Listed are 6 crystals of space group Pmm2 together with their bulk modulus and maximum zone-centre phonon frequency without LO shift. The numbers come from calculations with GFN1-xTB, run in tblite.

```
crystal    bulk modulus (GPa)  max. phonon at Γ, no LO shift (cm⁻¹)
Si3SnC4                 192.6                                850.22
Si3GeSnC3               157.9                                767.47
B4SbAsP2                147.2                                743.00
VW2MoS8                  52.5                                434.77
Al4SbAsP2                69.0                                409.17
Ga4SbAsP2                62.8                                310.77
```

- The maximum zone-centre phonon frequency without LO shift spans a range from 310.77 cm⁻¹ for Ga4SbAsP2 up to 850.22 cm⁻¹ for Si3SnC4, which mark the lowest and highest values in the set.
- Crystals with a higher maximum zone-centre phonon frequency without LO shift tend to have a higher bulk modulus as well, though the trend has exceptions.
- VW2MoS8 runs against this trend. Its maximum zone-centre phonon frequency without LO shift is higher than that of Al4SbAsP2 (434.77 cm⁻¹ against 409.17 cm⁻¹), yet its bulk modulus is lower (52.5 GPa against 69.0 GPa).
- A mean maximum zone-centre phonon frequency without LO shift of 487.65 cm⁻¹ is found for the 3 crystals that contain antimony, against 684.15 cm⁻¹ for the remaining ones.
- Along the series B4SbAsP2 743.00 cm⁻¹, Al4SbAsP2 409.17 cm⁻¹, Ga4SbAsP2 310.77 cm⁻¹, only one element changes, moving down a group of the periodic table, and the maximum zone-centre phonon frequency without LO shift falls at every step.